## The density, minimum direct gap and mean nearest-neighbour distance of crystals of three elements

We calculated the density, minimum direct gap and mean nearest-neighbour distance for 12 crystals of three elements with LDA+U in SIESTA, and the results are listed below. The mean atomic mass only depends on which atoms are in the formula, so it is not part of the calculated results.

\begin{tabular}{lrrrrr}
\hline
crystal & structure & density (g/cm³) & minimum direct gap (eV) & mean nearest-neighbour distance (Å) & mean atomic mass (u) \\
\hline
TiPb3O5 & I4/mcm & 9.3 & 1.533 & 2.1312 & 83.3 \\
TaNbO5 & I4mm & 4.6 & 1.117 & 1.8902 & 50.6 \\
HfTiO4 & I-4m2 & 6.5 & 2.830 & 1.9721 & 48.4 \\
Sr3TiO5 & I4/mcm & 5.1 & 2.803 & 2.1246 & 43.4 \\
WSiO5 & I4mm & 4.8 & 1.608 & 1.7091 & 41.7 \\
SnSiO4 & P6\_3mc & 2.6 & 2.782 & 1.6612 & 35.1 \\
Ti3SnO8 & Immm & 5.0 & 1.860 & 1.9641 & 32.5 \\
ZrTi3O8 & C222 & 4.2 & 2.573 & 1.9499 & 30.2 \\
SiGeO4 & P6\_3mc & 2.4 & 4.194 & 1.6254 & 27.5 \\
Na2FeO3 & Cmc2\_1 & 3.1 & 0.661 & 1.9182 & 25.0 \\
MgTiO3 & R3c & 4.0 & 3.621 & 1.9149 & 24.0 \\
TiSiO4 & P2 & 2.4 & 3.923 & 1.6686 & 23.3 \\
\hline
\end{tabular}

Of all the crystals in the table, TiPb3O5 has the largest mean nearest-neighbour distance, 2.1312 Å, and SiGeO4 has the smallest, 1.6254 Å. As a general tendency, the density is higher where the mean nearest-neighbour distance is larger. Here is one case that does not fit: the mean nearest-neighbour distance is 1.9182 Å for Na2FeO3 and 1.7091 Å for WSiO5, while the density is 3.1 g/cm³ for Na2FeO3 and 4.8 g/cm³ for WSiO5, so Na2FeO3 has the lower density of the two.